# Table of maximum zone-centre phonon frequency without LO shift, mean nearest-neighbour distance and density for crystals that contain indium

Each row holds one of 12 crystals that contain indium. The columns give maximum zone-centre phonon frequency without LO shift, mean nearest-neighbour distance and density. The values come from calculations with PET-OMat-S in UPET.

| crystal | structure | max. phonon at Γ, no LO shift (cm⁻¹) | mean nearest-neighbour distance (Å) | density (g/cm³) |
|---|---|---|---|---|
| Sr2LuIn | Heusler | 109.58 | 3.594 | 5.40 |
| InAg2Au | P3m1 | 153.33 | 2.897 | 11.16 |
| GaInAs2 | P3m1 | 228.63 | 2.545 | 5.19 |
| AlInCu2Au2 | P-6m2 | 223.94 | 2.625 | 11.43 |
| Al3In2As3N8 | Pm | 833.58 | 1.946 | 5.04 |
| In4SbP2N | P-4m2 | 364.10 | 2.493 | 5.34 |
| In8As5P3 | Amm2 | 300.33 | 2.621 | 5.06 |
| Zr2HfIn | Heusler | 166.23 | 3.069 | 8.88 |
| GaInBP3 | Imm2 | 614.57 | 2.252 | 4.20 |
| InAuPd2 | P3m1 | 195.27 | 2.783 | 12.21 |
| NbInS4 | R-3m | 352.53 | 2.585 | 4.42 |
| Ga3In4N7 | R3m | 643.22 | 2.049 | 6.39 |

The mean nearest-neighbour distance and the maximum zone-centre phonon frequency without LO shift tend to move in opposite directions in this table. The tendency fails for In8As5P3 and GaInAs2. The mean nearest-neighbour distance is 2.621 Å for In8As5P3 and 2.545 Å for GaInAs2. The maximum zone-centre phonon frequency without LO shift is 300.33 cm⁻¹ for In8As5P3 and 228.63 cm⁻¹ for GaInAs2, so that of In8As5P3 is higher.